The table holds 10 crystals that contain silicon. It lists their band gaps. SIESTA was used to compute these with WC. The crystal structures were relaxed beforehand with LDA. The mean atomic mass is a property of the formula. The calculations do not produce it.

```
crystal,mean atomic mass (u),band gap (eV)
MgSiO3 (R-3),20.1,6.4
MgSiO3 (Pnma),20.1,6.2
Li2Si2O5 (Ccc2),16.7,5.4
MgSiO3 (Pbcn),20.1,4.9
MgSiO3 (C2/c),20.1,4.8
TiSi2 (Fddd),34.7,0.0
TiSi (Pnma),38.0,0.0
Co2NiSi6 (Immm),38.3,0.0
HfTi3Si8 (C222),45.6,0.0
CoNiSi4 (C2/m),38.3,0.0
```

The mean atomic mass mostly falls as the band gap grows. A few crystals may break this pattern. An exception: MgSiO3 (R-3) has a band gap of 6.4 eV, above the 5.4 eV of Li2Si2O5. Its mean atomic mass, 20.1 u, is higher than the 16.7 u of Li2Si2O5. The 5 crystals that contain oxygen have a mean band gap of 5.5 eV. The remaining crystals average 0.0 eV. Band gaps calculated with WC are usually smaller than measured ones.